Volume per atom and density of crystals that contain nitrogen

Below you find the volume per atom and density of 19 crystals that contain nitrogen. None of these values were measured. They were calculated with SevenNet-l3i5 in SevenNet.

| crystal | volume per atom (Å³) | density (g/cm³) |
|---|---|---|
| ScGaIn2N4 (I-4) | 14.520 | 5.7 |
| LaHfNO2 (Imma) | 14.017 | 8.6 |
| Sc2GaN3 (P3m1) | 13.681 | 4.1 |
| Ta2NbPN2 (Pm) | 13.373 | 10.6 |
| Hf3N4 (Fd-3m) | 13.327 | 10.5 |
| Ga3InN4 (P-43m) | 12.768 | 6.2 |
| ScAlN2 (Pmc2_1) | 12.391 | 3.3 |
| Hf2CN (P-6m2) | 12.308 | 12.9 |
| ZrTaCN (P3m1) | 12.265 | 10.1 |
| Al2GaAsN4 (P-42m) | 12.008 | 4.4 |
| YSc2AlN4 (R3m) | 11.541 | 4.7 |
| TiGeN2 (R-3m) | 11.384 | 5.4 |
| GaN (P6_3/mmc) | 11.331 | 6.1 |
| RuW3CN3 (P3m1) | 10.607 | 13.8 |
| NbVN2 (Pmm2) | 10.004 | 7.1 |
| ScAl3B2N6 (P3m1) | 9.749 | 3.3 |
| CrMoCN (P3m1) | 9.688 | 7.5 |
| HfTi2V2N5 (R3m) | 9.685 | 7.6 |
| AlB5N6 (P31m) | 6.656 | 3.4 |

Which crystal has the largest volume per atom? The answer is ScGaIn2N4, with 14.520 Å³. The smallest volume per atom is found for AlB5N6, with 6.656 Å³. Does the volume per atom depend on the density here? The table gives no clear sign of it. Density is the mean atomic mass divided by the volume per atom. Take the mass in u and the volume in Å³. Then multiply by 1.6605 to get g/cm³.